## Surface energy and mean nearest-neighbour distance for a set of films that contain silver

This table contains the surface energy and mean nearest-neighbour distance of 12 films that contain silver. All values were obtained from calculations with PET-OMat-S in UPET.

```json
[
  {"crystal": "NiCu3Ag2(100)", "crystal structure": "C2/m", "film": "11.9 Å", "surface energy (J/m²)": 1.217, "mean nearest-neighbour distance (Å)": 2.575},
  {"crystal": "Ag5Au4(110)", "crystal structure": "I4/mmm", "film": "12.2 Å", "surface energy (J/m²)": 0.786, "mean nearest-neighbour distance (Å)": 2.907},
  {"crystal": "TiAg(100)", "crystal structure": "P4/nmm", "film": "8.6 Å", "surface energy (J/m²)": 1.527, "mean nearest-neighbour distance (Å)": 2.779},
  {"crystal": "AlAg(11-20)", "crystal structure": "R-3m", "film": "5.9 Å", "surface energy (J/m²)": 0.798, "mean nearest-neighbour distance (Å)": 2.686},
  {"crystal": "CoAg(11-20)", "crystal structure": "R-3m", "film": "4.1 Å", "surface energy (J/m²)": 1.206, "mean nearest-neighbour distance (Å)": 2.504},
  {"crystal": "GaCoAgAu(110)", "crystal structure": "P4mm", "film": "4.1 Å", "surface energy (J/m²)": 0.923, "mean nearest-neighbour distance (Å)": 2.550},
  {"crystal": "AgPb(110)", "crystal structure": "CsCl type", "film": "10.4 Å", "surface energy (J/m²)": 0.301, "mean nearest-neighbour distance (Å)": 3.064},
  {"crystal": "Ag3Au(0001)", "crystal structure": "P6_3/mmc", "film": "7.2 Å", "surface energy (J/m²)": 0.730, "mean nearest-neighbour distance (Å)": 2.925},
  {"crystal": "Li2AlAg(110)", "crystal structure": "F-43m", "film": "11.0 Å", "surface energy (J/m²)": 0.821, "mean nearest-neighbour distance (Å)": 2.655},
  {"crystal": "NiAg(11-20)", "crystal structure": "WC type", "film": "5.5 Å", "surface energy (J/m²)": 1.167, "mean nearest-neighbour distance (Å)": 2.491},
  {"crystal": "InAgSn(010)", "crystal structure": "Cm", "film": "4.3 Å", "surface energy (J/m²)": 0.409, "mean nearest-neighbour distance (Å)": 2.958},
  {"crystal": "Al5Cu4Ag(010)", "crystal structure": "Cm", "film": "6.1 Å", "surface energy (J/m²)": 1.117, "mean nearest-neighbour distance (Å)": 2.515}
]
```

On the whole, the surface energy is lower where the mean nearest-neighbour distance is larger. The tendency does not hold for TiAg(100) and GaCoAgAu(110). The mean nearest-neighbour distance is 2.779 Å for TiAg(100) and 2.550 Å for GaCoAgAu(110), but the surface energy of TiAg(100), 1.527 J/m², is higher than the 0.923 J/m² of GaCoAgAu(110). The largest mean nearest-neighbour distance in the table belongs to AgPb(110), at 3.064 Å, while the smallest is that of NiAg(11-20), at 2.491 Å.